### Calculated density and volume per atom of crystals that contain nitrogen

For 7 crystals that contain nitrogen, we calculated density and volume per atom with PBE in VASP 6.6.1. The results are in the table. The column with mean atomic mass needs no calculation. The formula fixes it.

| crystal | structure | density (g/cm³) | mean atomic mass (u) | volume per atom (Å³) |
|---|---|---|---|---|
| In2AsN | Pmm2 | 6.011 | 80 | 22.00 |
| Al2In4As3N3 | Cm | 5.383 | 65 | 20.05 |
| Ga2BiN3 | P3m1 | 7.507 | 65 | 14.40 |
| Si3Pb3N8 | Pm | 6.790 | 58 | 14.29 |
| AlIn2N3 | Cmc2_1 | 5.914 | 50 | 13.97 |
| Mg4SiGe3N8 | P1 | 4.024 | 28 | 11.74 |
| VCrMo4N6 | P3m1 | 8.272 | 48 | 9.55 |

The volume per atom is largest for In2AsN, with 22.00 Å³, and smallest for VCrMo4N6, with 9.55 Å³. In most cases, the crystal with the larger volume per atom also has the higher mean atomic mass. Compare Mg4SiGe3N8 and VCrMo4N6. Mg4SiGe3N8 has a larger volume per atom (11.74 Å³, against 9.55 Å³ for VCrMo4N6), but a lower mean atomic mass (28 u, against 48 u). Crystals that contain indium (3 of them) average 18.67 Å³ in volume per atom, the rest 12.50 Å³.